This table holds calculated values for 10 crystals that contain aluminium. It gives their bulk modulus, Young's modulus, volume per atom and density. PET-OMAD-S in UPET 0.3.1 was used.

\begin{tabular}{lrrrr}
\hline
crystal & bulk modulus (GPa) & Young's modulus (GPa) & volume per atom (Å³) & density (g/cm³) \\
\hline
HfAlB4 (Pmmm) & 217.4 & 351.3 & 9.2 & 7.506 \\
Ta3Al3N8 (R-3m) & 228.8 & 284.9 & 10.8 & 8.077 \\
Al2Ga4PN5 (P3m1) & 157.2 & 206.6 & 12.2 & 4.908 \\
TiTaAl2Ru4 (R-3m) & 218.2 & 291.0 & 14.0 & 10.195 \\
ZrAlCu2 (Heusler) & 127.2 & 105.5 & 14.7 & 6.938 \\
Al8Cu3Ir (C222) & 113.9 & 76.4 & 14.8 & 5.614 \\
Sc2Ta2AlGa3Si4 (C2) & 121.5 & 118.8 & 15.9 & 6.954 \\
Al2AsP (R3m) & 75.9 & 99.0 & 21.6 & 3.068 \\
AlGa2As3 (Cc) & 64.7 & 92.7 & 22.8 & 4.748 \\
AlIn3Sb2As2 (Pm) & 49.5 & 60.7 & 29.9 & 5.314 \\
\hline
\end{tabular}

The bulk modulus and the Young's modulus tend to rise together. A higher bulk modulus mostly goes with a higher Young's modulus. Ta3Al3N8 is an exception. Its bulk modulus is higher than that of HfAlB4 (228.8 GPa against 217.4 GPa). But its Young's modulus is lower: 284.9 GPa against 351.3 GPa. The Young's modulus ranges from 60.7 GPa for AlIn3Sb2As2 to 351.3 GPa for HfAlB4. The 3 crystals that contain arsenic have a mean Young's modulus of 84.1 GPa. The others have a mean of 204.9 GPa.